Computed elastic constant C11 and density of crystals of two elements

I ran PET-OMat-S calculations in UPET for 10 crystals of two elements, and the table collects the resulting elastic constant C11 and density.

```json
[
  {"crystal": "ThSb2 (P4/nmm)", "C11 (GPa)": 116.72, "density (g/cm³)": 8.814},
  {"crystal": "MnCo7 (P4/mmm)", "C11 (GPa)": 179.95, "density (g/cm³)": 8.782},
  {"crystal": "TaCo (CsCl type)", "C11 (GPa)": 234.76, "density (g/cm³)": 13.682},
  {"crystal": "Fe3Ge (Fm-3m)", "C11 (GPa)": 203.21, "density (g/cm³)": 8.618},
  {"crystal": "TiGa12 (Im-3)", "C11 (GPa)": 68.51, "density (g/cm³)": 6.263},
  {"crystal": "PtGe (CsCl type)", "C11 (GPa)": 119.08, "density (g/cm³)": 13.634},
  {"crystal": "CuPt3 (Cu3Au type)", "C11 (GPa)": 273.19, "density (g/cm³)": 18.286},
  {"crystal": "NaPb (CsCl type)", "C11 (GPa)": 21.44, "density (g/cm³)": 6.656},
  {"crystal": "Si7Pb3 (I-4m2)", "C11 (GPa)": 85.47, "density (g/cm³)": 5.260},
  {"crystal": "Co4W (I4/m)", "C11 (GPa)": 335.47, "density (g/cm³)": 12.060}
]
```

In most cases, a crystal whose density is higher also has an elastic constant C11 that is higher. ThSb2 goes against this. Its density is higher than that of Fe3Ge (8.814 g/cm³ against 8.618 g/cm³), yet its elastic constant C11 is lower (116.72 GPa against 203.21 GPa). Of all the entries, CuPt3 comes out with the highest density (18.286 g/cm³) and Si7Pb3 with the lowest (5.260 g/cm³).